PET-OMat-S calculations in UPET give the Young's modulus, minimum optical phonon frequency and bulk modulus shown below for 16 crystals that contain selenium.

```
crystal,Young's modulus (GPa),min. optical phonon at Γ (cm⁻¹),bulk modulus (GPa)
MoSeO2 (P4/mmm),180,-222.02,120.7
Hg5Te4Se (Imm2),36,19.43,32.4
Pb4TeSeS2 (P3m1),19,22.46,30.2
Zn3HgSeS3 (P3m1),65,27.20,58.4
BiSbTe2Se (Cm),15,31.38,8.4
CdW6PbSe6 (P-6),51,32.14,43.0
MgCd3Se2S2 (Cm),44,38.43,48.7
Mg2Zn3SeS4 (R3m),64,38.49,58.9
MgCd2Se2S (Cmc2_1),43,39.70,47.2
Mg5SeS4 (R3m),48,42.33,52.1
CdPbSe2 (R-3m),57,45.21,53.3
MgMnTeSe (Cm),75,45.43,55.0
ScCuSe2 (I-42d),27,49.19,58.0
LiInCo4Se8 (F-43m),45,80.39,66.6
CaMgTeSe (R3m),66,85.54,46.6
Hf2SiGeSe2 (P-4m2),167,85.90,99.4
```

- MoSeO2 shows the highest Young's modulus here (180 GPa), while BiSbTe2Se shows the lowest (15 GPa).
- Crystals whose bulk modulus is higher tend to have a higher Young's modulus as well.
- One case against the tendency is ScCuSe2 versus CdW6PbSe6: bulk modulus 58.0 GPa against 43.0 GPa, but Young's modulus 27 GPa against 51 GPa, so the Young's modulus of ScCuSe2 is lower.

A negative entry in this table stands for an imaginary phonon frequency and shows that the structure is unstable as given.